## Crystals of space group P3m1: density, Young's modulus, elastic constant C44 and formation energy

Here are 9 crystals of space group P3m1, and for each one we've got the density, Young's modulus, elastic constant C44 and formation energy, computed with MACE-MPA-0 using MACE.

\begin{tabular}{lrrrr}
\hline
crystal & density (g/cm³) & Young's modulus (GPa) & C44 (GPa) & formation energy (eV/atom) \\
\hline
Ta3CrMo2N6 & 11.748 & 406.71 & 136 & -0.6796 \\
Ta4PtSnC4 & 11.496 & 31.88 & 9 & 0.0464 \\
TaCrWP3 & 10.055 & 269.78 & 147 & -0.5766 \\
Co4Ag5Sn3 & 9.516 & 51.50 & 15 & 0.1869 \\
Co3Cu2Pd & 9.322 & 203.10 & 68 & 0.1110 \\
TaGaN2 & 9.236 & 137.87 & 41 & -0.4728 \\
SiGe3Sn2 & 5.062 & 60.43 & 20 & 0.0726 \\
Zn5CdTeS5 & 4.515 & 54.27 & 15 & -0.6811 \\
Al3SbP2 & 3.153 & 89.67 & 32 & -0.4164 \\
\hline
\end{tabular}

There's a general trend here: the higher the elastic constant C44, the higher the Young's modulus, more or less. It doesn't hold for TaCrWP3 compared with Ta3CrMo2N6. Its elastic constant C44 is higher (147 GPa against 136 GPa), yet its Young's modulus, at 269.78 GPa, is lower than that of Ta3CrMo2N6, at 406.71 GPa.